### Band gap and electron affinity of films with (100) faces that contain oxygen

Each row of the table belongs to one of 11 films with (100) faces that contain oxygen and shows its band gap and electron affinity, as SIESTA calculates them with WC.

\begin{tabular}{lrrrr}
\hline
crystal & crystal structure & film & band gap (eV) & electron affinity (eV) \\
\hline
LiCuO2(100) & C2/m & 5.0 Å & 0.246 & 5.84 \\
GeSnO4(100) & Cmmm & 9.7 Å & 0.327 & 7.33 \\
Mg3ZnCd2O6(100) & – & 13 Å, Cd at the surface & 0.542 & 4.27 \\
Mg3ZnSn2O6(100) & – & 13 Å, Sn at the surface & 1.695 & 3.09 \\
La4Y2O9(100) & C2/m & 13.5 Å & 1.932 & 1.37 \\
TiO2(100) & rutile & 9.3 Å & 2.359 & 5.21 \\
HfTiO4(100) & I-4m2 & 5.9 Å & 2.523 & 4.01 \\
Y2Si3N4O3(100) & P-42\_1m & 3.8 Å & 2.691 & 2.25 \\
LaVO4(100) & I4\_1/amd & 11.3 Å & 2.832 & 4.09 \\
Mg5ZnO6(100) & – & 13 Å, Mg at the surface & 3.411 & 1.47 \\
K2HBrO(100) & P2\_1/m & 6.3 Å & 3.804 & 0.48 \\
\hline
\end{tabular}

In most cases, a crystal with a larger electron affinity shows a smaller band gap. LaVO4(100) runs against this tendency: its electron affinity is larger than that of La4Y2O9(100) (4.09 eV against 1.37 eV), yet its band gap is larger (2.832 eV against 1.932 eV). The smallest band gap belongs to LiCuO2(100) (0.246 eV), the largest band gap to K2HBrO(100) (3.804 eV).